## Table of band gap, formation energy, minimum optical phonon frequency and mean nearest-neighbour distance for crystals of space group P-42m that contain oxygen

Listed here are 6 crystals of space group P-42m that contain oxygen with their band gap, formation energy, minimum optical phonon frequency and mean nearest-neighbour distance. These are calculated values, obtained with PBEsol in the unnamed plane-wave code, not measurements.

```
crystal  band gap (eV)  formation energy (eV/atom)  min. optical phonon at Γ (cm⁻¹)  mean nearest-neighbour distance (Å)
InAuO              0.0                     −0.1495                            −61.9                                 2.09
InAgO              0.0                     −0.2166                            −67.2                                 2.12
InCuO              0.0                     −0.3731                            −36.3                                 1.99
NaInO              0.0                     −0.7196                           −138.6                                 2.18
LiInO              0.0                     −0.9553                           −185.9                                 1.99
HfTi3O8            2.5                     −3.1447                           −149.6                                 1.90
```

Among these crystals the minimum optical phonon frequency is highest for InCuO and lowest for LiInO, with values of −36.3 cm⁻¹ and −185.9 cm⁻¹. As a rule, crystals with a higher formation energy also have a higher minimum optical phonon frequency, though the tendency is not strict. One exception is InAuO. Its formation energy is higher than that of InCuO (−0.1495 eV/atom against −0.3731 eV/atom), yet its minimum optical phonon frequency is lower (−61.9 cm⁻¹ against −36.3 cm⁻¹). Consider InCuO −36.3 cm⁻¹, InAgO −67.2 cm⁻¹, InAuO −61.9 cm⁻¹. One element moves down its group while the rest stay the same, yet the minimum optical phonon frequency goes up at some steps and down at others. The frequencies in this table follow the common convention that imaginary values are printed with a minus sign. Whenever one appears, the structure it belongs to is not stable in this form.